## Calculated mean nearest-neighbour distance and surface energy of films that contain gallium

Using SevenNet-l3i5 as implemented in SevenNet 0.13.0, the mean nearest-neighbour distance and surface energy were calculated for 14 films that contain gallium. The results are shown below.

\begin{tabular}{lrrrr}
\hline
crystal & crystal structure & film & mean nearest-neighbour distance (Å) & surface energy (J/m²) \\
\hline
Ga2Te5(100) & I4/m & 7.9 Å & 2.686 & 0.084 \\
AlGaAg2As2I2(100) & C2 & 6.1 Å & 2.581 & 0.203 \\
GaIn2As2N(100) & Imm2 & 7.8 Å & 2.184 & 0.268 \\
GaTlAsP(11-20) & R3m & 6.2 Å & 2.450 & 0.427 \\
GaAlSb2(11-20) & R3m & 8.8 Å & 2.656 & 0.431 \\
Li4Mg2GaAu(11-20) & R3m & 4.6 Å & 2.695 & 0.474 \\
Al2Ga3AsP4(11-20) & R3m & 3.9 Å & 2.329 & 0.621 \\
AlGaIn2P4(010) & Cm & 8.1 Å & 2.410 & 0.673 \\
MnGaGe(100) & P4/nmm & 5.9 Å & 2.535 & 0.779 \\
Al2Ga3P5(11-20) & R3m & 7.8 Å & 2.344 & 0.780 \\
LiGaO2(001) & I4\_1/amd & 6.4 Å & 1.996 & 1.002 \\
AlGaCu2O4(11-20) & P-3m1 & 7.3 Å & 1.861 & 1.020 \\
Mn2GaB(010) & Pmn2\_1 & 6.5 Å & 2.054 & 1.208 \\
GaN(10-10) & wurtzite & 5.5 Å & 1.862 & 1.395 \\
\hline
\end{tabular}

If we order the crystals by surface energy, the mean nearest-neighbour distance mostly falls along the list. A case that runs against it is MnGaGe(100), whose surface energy of 0.779 J/m² exceeds the 0.268 J/m² of GaIn2As2N(100), while its mean nearest-neighbour distance of 2.535 Å is larger than the value for GaIn2As2N(100), 2.184 Å. Of the crystals in the table, Li4Mg2GaAu(11-20) has the largest mean nearest-neighbour distance, 2.695 Å, and AlGaCu2O4(11-20) the smallest, 1.861 Å.